## Computed ionisation energy, mean nearest-neighbour distance, minimum direct gap and electron affinity for sheets that contain sulfur

For 8 sheets that contain sulfur, the ionisation energy, mean nearest-neighbour distance, minimum direct gap and electron affinity were calculated with LDA using VASP, and the results are given in the table.

| crystal | form | ionisation energy (eV) | mean nearest-neighbour distance (Å) | minimum direct gap (eV) | electron affinity (eV) |
|---|---|---|---|---|---|
| Bi2Te2S | single layer | 5.580 | 2.98 | 1.15 | 4.72 |
| Bi2S3 | single layer | 6.523 | 2.75 | 1.38 | 5.54 |
| Zr4Se3S5 | single layer | 6.052 | 2.56 | 0.59 | 5.51 |
| ZrHf2Se3S3 | single layer | 5.829 | 2.55 | 0.59 | 5.35 |
| HfS2 | single layer | 6.401 | 2.51 | 1.89 | 5.40 |
| Al3TeSeS | single layer | 5.777 | 2.41 | 1.75 | 4.10 |
| WS2 | turned 180°, S over W | 5.512 | 2.39 | 1.95 | 4.17 |
| Al2SeS | single layer | 6.226 | 2.37 | 2.62 | 4.24 |

Values of the electron affinity range from 4.10 eV for Al3TeSeS to 5.54 eV for Bi2S3. Crystals with a larger electron affinity tend to have a higher ionisation energy as well. The tendency does not hold for ZrHf2Se3S3 and Al2SeS. With an electron affinity of 5.35 eV, ZrHf2Se3S3 exceeds Al2SeS (4.24 eV), but its ionisation energy, 5.829 eV, is lower than that of Al2SeS, 6.226 eV.